The transverse speed of sound, Young's modulus and density reported here for 19 crystals that contain tin are calculated values. I obtained them with r2SCAN, as implemented in GPAW, and list them in the table.

```
crystal                     transverse speed of sound (km/s)  Young's modulus (GPa)  density (g/cm³)
SnC (zinc blende)                                       3.72                    230             6.79
HfPdSn (half-Heusler)                                   2.47                    167            10.59
LuAuSn (half-Heusler)                                   2.08                    125            11.30
Si2GeSn (P-4m2)                                         3.45                    123             4.24
LiMgPtSn (F-43m)                                        2.31                    118             8.54
MgCuSn (half-Heusler)                                   2.65                    103             5.81
Zn2GeSnAs4 (I-4)                                        2.71                    100             5.42
GeSn (zinc blende)                                      2.57                     90             5.55
GeSn (wurtzite)                                         2.52                     87             5.54
Cd2GeSnAsP3 (P1)                                        2.60                     86             4.93
In2CdSnAs2P2 (Fmm2)                                     2.42                     78             5.19
In2CdSnAs4 (I-42m)                                      2.22                     71             5.58
LiInSn (half-Heusler)                                   2.29                     67             5.26
MgSnPbTe3 (P3m1)                                        1.94                     62             6.51
CaSn3 (Cu3Au type)                                      1.91                     59             6.19
CsSnCl3 (cubic perovskite)                              1.80                     29             3.45
CsSnBr3 (cubic perovskite)                              1.56                     26             4.10
CsSnI3 (cubic perovskite)                               1.43                     23             4.31
Cs2SnI6 (Fm-3m)                                         1.09                     14             4.58
```

I observe a general tendency for the Young's modulus to be higher in crystals whose transverse speed of sound is higher, with some exceptions. The trend breaks down for Cd2GeSnAsP3 relative to LuAuSn. Its transverse speed of sound is higher, at 2.60 km/s against 2.08 km/s, but its Young's modulus is lower, at 86 GPa against 125 GPa. Splitting the table, the 4 crystals that contain caesium average 1.47 km/s in transverse speed of sound, while the others average 2.52 km/s. Of the crystals in the table, SnC has the highest transverse speed of sound, 3.72 km/s, and Cs2SnI6 has the lowest, 1.09 km/s.